**Density of states near the Fermi level, outward shift of the neighbours, defect formation energy and maximum shift of a host atom across niobium vacancies**

Here we have 11 niobium vacancies, and for each one the table lists the density of states near the Fermi level, outward shift of the neighbours, defect formation energy and maximum shift of a host atom, which we calculated with PBEsol in GPAW 26.7.0.

```
crystal  crystal structure                                      defect  DOS within 0.4 eV of the Fermi level (states/eV per atom)  mean outward shift of neighbours (Å)  defect formation energy (eV)  max. shift of a host atom (Å)
TaNbC2               P-6m2                Nb vacancy, cell of 35 atoms                                                       0.59                                  0.17                           4.6                            0.2
NbSi2               I4/mmm                Nb vacancy, cell of 26 atoms                                                       0.45                                  0.03                           3.1                            0.1
NbC              rock salt                Nb vacancy, cell of 31 atoms                                                       0.35                                  0.01                           5.2                            0.1
NbWC2                P-6m2                Nb vacancy, cell of 31 atoms                                                       0.23                                  0.01                           4.4                            0.1
Nb2AsC            P6_3/mmc                Nb vacancy, cell of 31 atoms                                                       0.30                                 -0.02                           3.5                            0.1
Nb3Rh                Pm-3n                Nb vacancy, cell of 31 atoms                                                       0.94                                 -0.03                           2.6                            0.2
ScNbSi4             I4/mmm                Nb vacancy, cell of 23 atoms                                                       0.48                                 -0.03                           2.2                            0.0
NbSiAs              P4/nmm                Nb vacancy, cell of 23 atoms                                                       0.28                                 -0.03                           3.9                            0.1
NbMoB4              P6/mmm                Nb vacancy, cell of 23 atoms                                                       0.36                                 -0.04                           2.2                            0.0
YNbSi4                Amm2                Nb vacancy, cell of 29 atoms                                                       0.32                                 -0.11                           2.8                            0.2
Nb3Ga2              P4/mbm  Nb vacancy (6-fold site), cell of 29 atoms                                                       0.54                                 -0.20                           2.6                            0.3
```

- Among these crystals, the Nb vacancy in TaNbC2 has the largest outward shift of the neighbours, 0.17 Å, while the Nb vacancy in Nb3Ga2 has the smallest, -0.20 Å.
- If you sort by outward shift of the neighbours, you'll see that the defect formation energy mostly goes up along with it, so a larger outward shift of the neighbours tends to come with a higher defect formation energy.
- Not every crystal fits, though. The Nb vacancy in ScNbSi4 has an outward shift of the neighbours of -0.03 Å against -0.11 Å for the Nb vacancy in YNbSi4, but its defect formation energy, at 2.2 eV, is lower than the 2.8 eV of the Nb vacancy in YNbSi4.